We calculated the longitudinal speed of sound and volume per atom of 10 crystals of space group R-3m with PET-MAD-S 1.6, using UPET 0.3.1, and collected the results in the table below.

```
crystal    longitudinal speed of sound (km/s)  volume per atom (Å³)
Cs2Rb2PBr                                 2.1                 49.05
YSc4N5                                    9.1                 11.91
ScVC2                                     9.8                 10.49
TaV2B6                                    8.4                  8.23
K4PdPt                                    2.8                 36.64
Ta4NbC5                                   5.7                 11.14
InSb                                      3.5                 28.08
Mg4Al3In                                  5.4                 19.85
Zr2Hf2PC3                                 6.5                 14.10
TaAlC2                                    7.2                 10.43
```

Of all entries, Cs2Rb2PBr has the largest volume per atom (49.05 Å³) and TaV2B6 the smallest volume per atom (8.23 Å³). On the whole, the volume per atom drops as the longitudinal speed of sound rises, though not in every case.

YSc4N5 and TaAlC2 go against this. YSc4N5 has the higher longitudinal speed of sound (9.1 km/s against 7.2 km/s), yet its volume per atom is larger (11.91 Å³ against 10.43 Å³). Likewise, ScVC2 has a higher longitudinal speed of sound than TaV2B6, at 9.8 km/s against 8.4 km/s, and still a larger volume per atom, at 10.49 Å³ against 8.23 Å³. The mean volume per atom is 9.93 Å³ among the 3 crystals that contain tantalum and 24.30 Å³ among the others.